## Calculated values of maximum shift of a host atom and defect formation energy across copper vacancies

Using PET-OMAD-S as implemented in UPET, we computed the maximum shift of a host atom and defect formation energy of 8 copper vacancies. The table below summarizes these values.

```
crystal    crystal structure                                       defect  max. shift of a host atom (Å)  defect formation energy (eV)
Cu4IBr3                P-43m                 Cu vacancy, cell of 31 atoms                          0.178                          -0.7
La4Cu3Bi8              P-4m2   Cu vacancy (site 2 of 3), cell of 29 atoms                          0.091                           0.0
YAl8Cu4               I4/mmm                 Cu vacancy, cell of 25 atoms                          0.073                           1.0
Mg3CdCu8               P-4m2   Cu vacancy (site 1 of 2), cell of 23 atoms                          0.046                           1.1
CuO                 P4_2/mmc                 Cu vacancy, cell of 31 atoms                          0.194                           1.4
Al5CuWMo              P4/mmm                 Cu vacancy, cell of 31 atoms                          0.029                           1.5
CuRh2S4               spinel                 Cu vacancy, cell of 27 atoms                          0.023                           1.6
ZrCu5                  F-43m  Cu vacancy (16-fold site), cell of 23 atoms                          0.023                           1.6
```

In general, the defect formation energy is lower where the maximum shift of a host atom is larger, although the trend is not strict. An exception is the Cu vacancy in CuO: its maximum shift of a host atom is larger than that of the Cu vacancy in La4Cu3Bi8 (0.194 Å against 0.091 Å), yet its defect formation energy is higher (1.4 eV against 0.0 eV). All defects considered are neutral, with energies given for atoms exchanged with the pure elements.